Calculated band gaps of crystals of space group C2/m

The 10 crystals of space group C2/m in the table were treated with PBE+D2 in Quantum ESPRESSO, and their band gaps are given as calculated. The crystal structures had been relaxed beforehand with PBEsol. The column of mean atomic mass is fixed by the composition and does not depend on the calculations.

```
crystal,mean atomic mass (u),band gap (eV)
V2CuO6,29,0.000
Al6In,40,0.000
ScAlInN3,38,1.893
V2CdO6,34,2.535
NaLiAl2O4,18,5.658
MgV2O6,25,2.531
SrZrCo4Ge4,71,0.000
LiNiAgTe2,86,0.000
YAlInN3,45,1.649
LiCuAgTe2,87,0.000
```

Ordered by mean atomic mass, the crystals fall roughly into the reverse order of band gap. Compared with V2CuO6, YAlInN3 has a higher mean atomic mass (45 u against 29 u) but a larger band gap (1.649 eV against 0.000 eV), contrary to the trend. Calculated with PBE+D2, band gaps tend to fall short of measured ones.